# Table of band gap and effective electron mass for crystals that contain nitrogen

Listed are 6 crystals that contain nitrogen with their band gap and effective electron mass, all calculated with WC as implemented in GPAW 26.7.0. The crystal structures were relaxed beforehand with PBE.

\begin{tabular}{lrrr}
\hline
crystal & structure & band gap (eV) & electron mass (mₑ) \\
\hline
YAl2InN4 & Cm & 1.69 & 0.198 \\
Sc2InN3 & Immm & 1.10 & 0.419 \\
BaNa2MgPNO8 & P3 & 4.42 & 0.607 \\
BN & wurtzite & 5.34 & 0.621 \\
KSbN2O8 & R-3 & 2.10 & 0.892 \\
YGa2B3N6 & P3m1 & 0.87 & 1.824 \\
\hline
\end{tabular}

Among these crystals, the largest band gap belongs to BN and the smallest band gap to YGa2B3N6. The effective electron mass and the band gap show no clear relation in this table.